Calculated densities of states near the Fermi level for crystals of two elements

Below, the densities of states near the Fermi level of 14 crystals of two elements are shown. These values were obtained from PBEsol calculations in FLEUR. Before these calculations, the structures had been relaxed with r2SCAN. No calculation gives the mean atomic mass. It is read from the formula.

```
crystal,structure,DOS within 0.2 eV of the Fermi level (states/eV per atom),mean atomic mass (u)
WP2,Cmc2_1,0.18,82
TaAl5,R32,0.21,53
MoC,WC type,0.22,54
InAg3,Cu3Au type,0.30,110
CuAg,WC type,0.31,86
WAs2,I4/mcm,0.61,111
Al2W,Cmmm,0.64,79
Ni3Sn,Cu3Au type,0.71,74
InPd5,P-62m,0.83,108
Ru3Mo2,P3m1,0.93,99
VRu3,P6_3/mmc,1.36,89
Nb3Ga,Pm-3n,1.49,87
V3Ge,Pm-3n,1.55,56
Ti2Ni,I4/mcm,1.56,51
```

Of all entries, the density of states near the Fermi level of Ti2Ni is highest (1.56 states/eV per atom). That of WP2 is lowest (0.18 states/eV per atom). The density of states near the Fermi level and the mean atomic mass are not related in any clear way here.